Crystals with the fluorite structure: formation energy and volume per atom

The following table gives the formation energy and volume per atom of 12 crystals with the fluorite structure, as calculated with MACE-MPA-0 in MACE 0.3.16. Unlike the other columns, the mean atomic mass was derived from the formula of each crystal rather than calculated.

| crystal | formation energy (eV/atom) | volume per atom (Å³) | mean atomic mass (u) |
|---|---|---|---|
| CO2 | 1.530 | 7.38 | 14.7 |
| HfSi2 | 0.233 | 20.25 | 78.2 |
| TiSi2 | 0.164 | 16.58 | 34.7 |
| WSi2 | 0.509 | 16.28 | 80.0 |
| PdO2 | -0.184 | 10.53 | 46.1 |
| CrH2 | -0.018 | 5.77 | 18.0 |
| PtSn2 | -0.466 | 23.52 | 144.2 |
| SnO2 | -1.608 | 11.03 | 50.2 |
| GeO2 | -1.223 | 9.33 | 34.9 |
| LuH2 | -0.757 | 10.47 | 59.0 |
| SiGe2 | 0.375 | 19.54 | 57.8 |
| SiO2 | -1.823 | 7.96 | 20.0 |

The volume per atom was largest for PtSn2, at 23.52 Å³, and smallest for CrH2, at 5.77 Å³. Crystals with a higher mean atomic mass generally also had a larger volume per atom. A comparison of LuH2 and TiSi2 gave a contrary result: LuH2 had a higher mean atomic mass (59.0 u, against 34.7 u for TiSi2), but its volume per atom was smaller (10.47 Å³, against 16.58 Å³). WSi2 and SiGe2 also departed from the tendency: the mean atomic mass of WSi2 was higher (80.0 u compared with 57.8 u), but its volume per atom (16.28 Å³) was smaller than the volume per atom of SiGe2 (19.54 Å³). Averaged over the 5 crystals that contain oxygen, the volume per atom was 9.25 Å³, compared with 16.06 Å³ for the remaining crystals. For the series CO2 7.38 Å³, SiO2 7.96 Å³, GeO2 9.33 Å³, SnO2 11.03 Å³, which differed only in one element taken from successive periods of the same group, the volume per atom increased each time.